# Crystals that contain oxygen compared by effective electron mass and volume per atom

The effective electron mass and volume per atom listed here for 14 crystals that contain oxygen are calculated values (r2SCAN, VASP).

```
crystal               electron mass (mₑ)  volume per atom (Å³)
Ca10ZnCdO12 (C2/m)                 0.451                13.465
Mg4ZnCdO6 (Cm)                     0.329                12.511
LaScAg2O4 (P2/c)                   0.677                16.450
GaPO4 (I-4)                        0.549                14.951
Ti3SiO8 (P3m1)                     1.312                22.326
Ba2Cl2O (Cmmm)                     0.613                27.991
ZrHf2SiO8 (P2)                     0.936                12.505
In2O3 (Ia-3)                       0.199                13.185
YAlO3 (Cm)                         0.790                12.344
ScAlCd4O7 (P6_3/mmc)               0.242                13.921
VPO5 (C2/c)                        0.993                11.177
Na3LiO2 (Pn-3m)                    0.412                12.602
Ba4SnPbO8 (Cmmm)                   0.475                17.125
FeSbO3 (R3m)                       2.767                13.042
```

No pattern connecting volume per atom and effective electron mass emerges from this table.